Calculated formation energy and elastic constant C13 of crystals of space group R-3m that contain selenium

Below are 10 crystals of space group R-3m that contain selenium with their formation energy and elastic constant C13, each calculated with MACE-MPA-0 using MACE.

```
crystal,formation energy (eV/atom),C13 (GPa)
Na2CdSe2O6,-1.3314,10.8
ZnNiSe2,-0.2513,64.7
Mg2Mn3AlSe8,-0.7330,38.7
ZnPb3Se4,-0.4967,40.9
Ge7Se5S2,-0.2092,51.5
EuZnSe2,-1.1628,39.4
CdPbSe2,-0.5253,36.5
HgPbSe2,-0.2979,39.7
ZnPbSe2,-0.4569,43.7
HfSn3Se4S4,-0.6175,13.2
```

The formation energy spans from -1.3314 eV/atom for Na2CdSe2O6 to -0.2092 eV/atom for Ge7Se5S2. Crystals with a higher elastic constant C13 mostly have a higher formation energy as well, though the trend is not strict.

The trend does not hold for EuZnSe2 and CdPbSe2. With 39.4 GPa against 36.5 GPa, EuZnSe2 has the higher elastic constant C13, and still its formation energy, at -1.1628 eV/atom, is lower than that of CdPbSe2, at -0.5253 eV/atom. In the series ZnPbSe2 -0.4569 eV/atom, CdPbSe2 -0.5253 eV/atom, HgPbSe2 -0.2979 eV/atom, with one element changing down its group, the formation energy does not follow a single direction.